Results for single layers that contain selenium: mean nearest-neighbour distance and band gap

Runs in Quantum ESPRESSO with WC gave the mean nearest-neighbour distance and band gap of the 9 single layers that contain selenium listed in the table.

<table>
<tr><th>crystal</th><th>mean nearest-neighbour distance (Å)</th><th>band gap (eV)</th></tr>
<tr><td>ReWSe4</td><td>2.51</td><td>0.0</td></tr>
<tr><td>NbSeS</td><td>2.50</td><td>0.0</td></tr>
<tr><td>ReMoSe4</td><td>2.51</td><td>0.0</td></tr>
<tr><td>InSbTe2Se</td><td>2.92</td><td>0.5</td></tr>
<tr><td>InBiTe2Se</td><td>2.94</td><td>0.6</td></tr>
<tr><td>ScBiTeSe2</td><td>2.82</td><td>1.4</td></tr>
<tr><td>In2SeS</td><td>2.58</td><td>1.7</td></tr>
<tr><td>Al2SeS</td><td>2.38</td><td>2.0</td></tr>
<tr><td>Ga2SeS</td><td>2.40</td><td>2.3</td></tr>
</table>

The mean band gap was 1.5 eV among the 4 crystals that contain sulfur and 0.5 eV among the rest. Comparing the mean nearest-neighbour distance with the band gap gave no clear pattern for this set.